Using UPET 0.3.1 with PET-OMAD-S, the mean nearest-neighbour distance and surface energy were calculated for 7 films with (11-20) faces that contain phosphorus. The table below shows what came out.

| crystal | crystal structure | film | mean nearest-neighbour distance (Å) | surface energy (J/m²) |
|---|---|---|---|---|
| WP(11-20) | WC type | 6.4 Å | 2.4133 | 2.5 |
| Al2GaP3(11-20) | P3m1 | 5.8 Å | 2.3335 | 1.0 |
| BaMg2P2(11-20) | P-3m1 | 8.8 Å | 2.6626 | 0.8 |
| In2PN(11-20) | R3m | 5.7 Å | 2.2110 | 0.7 |
| AlBP2(11-20) | P3m1 | 3.5 Å | 1.9671 | 0.7 |
| GaAuAsP(11-20) | R3m | 3.9 Å | 2.3239 | 0.6 |
| RbBa2PCl2(11-20) | P-6m2 | 6.7 Å | 3.0606 | 0.4 |

Sorting the crystals by mean nearest-neighbour distance does not bring any order into the surface energy. In this table, the two properties are not clearly related. Among these crystals, the surface energy is highest for WP(11-20), where it reaches 2.5 J/m². It is lowest for RbBa2PCl2(11-20), at 0.4 J/m².